# Crystals that contain fluorine: density, mean nearest-neighbour distance and electronic permittivity

For 10 crystals that contain fluorine, the table gives density, mean nearest-neighbour distance and electronic permittivity. The values come from PBEsol calculations run in VASP.

```
crystal              density (g/cm³)  mean nearest-neighbour distance (Å)  electronic relative permittivity
CsK3F4 (Pm-3m)                   3.2                                 2.77                              2.13
SrPbF4 (P4/mmm)                  6.2                                 2.51                              2.83
LaOF (half-Heusler)              6.3                                 2.46                              3.82
Cd2HgF6 (P-3m1)                  7.4                                 2.33                              3.18
Rb2InAgF6 (Fm-3m)                4.8                                 2.32                              2.58
HfSnN2F2 (P-4m2)                 8.5                                 2.11                              6.17
Li2ZrF6 (P-31m)                  3.7                                 2.01                              2.38
LiYF4 (I4_1/a)                   4.0                                 1.95                              2.37
MgF2 (P3_121)                    1.6                                 1.87                              1.51
KHF2 (I4/mcm)                    2.4                                 1.55                              1.94
```

On the whole, density follows electronic permittivity: where the electronic permittivity is higher, the density tends to be higher. The trend does not hold for LaOF and Cd2HgF6. Although the electronic permittivity of LaOF is higher (3.82 versus 3.18), its density is lower (6.3 g/cm³ versus 7.4 g/cm³). The highest electronic permittivity in the table belongs to HfSnN2F2, at 6.17, and the lowest to MgF2, at 1.51.